For 10 point defects in crystals that contain zinc, the density of states near the Fermi level and substitution energy given below were obtained from PBEsol calculations carried out in VASP 6.6.1.

| crystal | crystal structure | defect | DOS within 0.4 eV of the Fermi level (states/eV per atom) | substitution energy (eV) |
|---|---|---|---|---|
| Zn3Al2Pt3 | Pm | Si-doped, cell of 32 atoms | 0.29 | 0.8 |
| ZrZnNi4 | F-43m | Hf-doped, cell of 24 atoms | 0.69 | 0.0 |
| NaZnSb | P4/nmm | Cu-doped, cell of 24 atoms | 0.17 | 0.2 |
| Zn3Pt3Ge2 | Pm | In-doped, cell of 32 atoms | 0.31 | 0.0 |
| Lu2Zn17 | R-3m | Ga-doped, cell of 38 atoms | 0.22 | 0.2 |
| ZnCu7 | P2/m | Cd-doped, cell of 32 atoms | 0.30 | 0.7 |
| Zn | fcc | Sn-doped, cell of 27 atoms | 0.29 | 0.6 |
| V2ZnO4 | I4_1/amd | Mn-doped, cell of 28 atoms | 0.60 | 1.7 |
| Zn2AuPtGe2 | R3m | Al-doped, cell of 24 atoms | 0.38 | -0.6 |
| Zn7Mo | Fm-3m | Ag-doped, cell of 32 atoms | 0.26 | -0.2 |

Among these crystals, Mn-doped V2ZnO4 has the highest substitution energy (1.7 eV) and Al-doped Zn2AuPtGe2 the lowest substitution energy (-0.6 eV). A comparison of the density of states near the Fermi level and substitution energy columns reveals no consistent trend. The defects are neutral, and their energies refer to atoms exchanged with the pure elements.